We calculated the maximum zone-centre phonon frequency without LO shift, minimum optical phonon frequency and minimum direct gap of 11 crystals of space group Cmcm with r2SCAN, using the unnamed code. The values are collected below.

```json
[
  {"crystal": "C", "max. phonon at Γ, no LO shift (cm⁻¹)": 1351.98, "min. optical phonon at Γ (cm⁻¹)": 238.60, "minimum direct gap (eV)": 3.77},
  {"crystal": "MgSeO4", "max. phonon at Γ, no LO shift (cm⁻¹)": 969.59, "min. optical phonon at Γ (cm⁻¹)": 120.62, "minimum direct gap (eV)": 4.16},
  {"crystal": "Li2CrO4", "max. phonon at Γ, no LO shift (cm⁻¹)": 971.35, "min. optical phonon at Γ (cm⁻¹)": 97.55, "minimum direct gap (eV)": 2.78},
  {"crystal": "BaZnSO", "max. phonon at Γ, no LO shift (cm⁻¹)": 608.75, "min. optical phonon at Γ (cm⁻¹)": 69.37, "minimum direct gap (eV)": 2.97},
  {"crystal": "CaSO4", "max. phonon at Γ, no LO shift (cm⁻¹)": 1151.66, "min. optical phonon at Γ (cm⁻¹)": 60.62, "minimum direct gap (eV)": 7.42},
  {"crystal": "ThKCuS3", "max. phonon at Γ, no LO shift (cm⁻¹)": 334.34, "min. optical phonon at Γ (cm⁻¹)": 48.77, "minimum direct gap (eV)": 2.28},
  {"crystal": "CaSeO4", "max. phonon at Γ, no LO shift (cm⁻¹)": 906.74, "min. optical phonon at Γ (cm⁻¹)": 47.51, "minimum direct gap (eV)": 5.06},
  {"crystal": "ThRbCuS3", "max. phonon at Γ, no LO shift (cm⁻¹)": 340.02, "min. optical phonon at Γ (cm⁻¹)": 44.81, "minimum direct gap (eV)": 2.30},
  {"crystal": "NaBF4", "max. phonon at Γ, no LO shift (cm⁻¹)": 1103.64, "min. optical phonon at Γ (cm⁻¹)": 40.54, "minimum direct gap (eV)": 9.38},
  {"crystal": "CaTeO4", "max. phonon at Γ, no LO shift (cm⁻¹)": 842.96, "min. optical phonon at Γ (cm⁻¹)": 35.99, "minimum direct gap (eV)": 3.25},
  {"crystal": "K2CrO4", "max. phonon at Γ, no LO shift (cm⁻¹)": 964.00, "min. optical phonon at Γ (cm⁻¹)": -32.77, "minimum direct gap (eV)": 3.44}
]
```

Sorting by maximum zone-centre phonon frequency without LO shift roughly sorts by minimum direct gap too: a higher maximum zone-centre phonon frequency without LO shift mostly goes with a larger minimum direct gap. Li2CrO4 goes against this tendency. Its maximum zone-centre phonon frequency without LO shift is higher than that of CaSeO4 (971.35 cm⁻¹ against 906.74 cm⁻¹), yet its minimum direct gap is smaller (2.78 eV against 5.06 eV).

Across the table the maximum zone-centre phonon frequency without LO shift ranges from 334.34 cm⁻¹ for ThKCuS3 to 1351.98 cm⁻¹ for C. The series CaSO4 1151.66 cm⁻¹, CaSeO4 906.74 cm⁻¹, CaTeO4 842.96 cm⁻¹ shows the maximum zone-centre phonon frequency without LO shift decreasing with each heavier element of the group. Averaged over the 4 crystals that contain sulfur, the maximum zone-centre phonon frequency without LO shift is 608.69 cm⁻¹. For the rest it is 1015.75 cm⁻¹. Negative entries in the phonon table stand for imaginary frequencies. They show that the structure is not stable in this form.